Below are 7 crystals that contain tungsten with their elastic constant C11, density of states near the Fermi level and maximum zone-centre phonon frequency without LO shift, as calculated using the unnamed plane-wave code with PBEsol.

```
crystal   structure  C11 (GPa)  DOS within 0.2 eV of the Fermi level (states/eV per atom)  max. phonon at Γ, no LO shift (cm⁻¹)
Ti3W5         Im-3m        322                                                      1.252                                 287.6
TiIrRuW        P4mm        337                                                      0.958                                 292.0
NiW3     Cu3Au type        345                                                      0.766                                 227.2
Nb4W5         P-3m1        385                                                      0.517                                 245.4
W3P2C           R32        433                                                      0.400                                 495.1
WMoB           P3m1        503                                                      0.403                                 698.8
ReW3       P4_2/mmc        608                                                      0.732                                 247.6
```

As a general tendency, a higher density of states near the Fermi level goes with a lower elastic constant C11 in this table. Against the tendency, ReW3 shows a higher density of states near the Fermi level than W3P2C (0.732 states/eV per atom vs. 0.400 states/eV per atom), while its elastic constant C11 is higher (608 GPa vs. 433 GPa). At the top of the density of states near the Fermi level range sits Ti3W5 with 1.252 states/eV per atom. At the bottom is W3P2C with 0.400 states/eV per atom.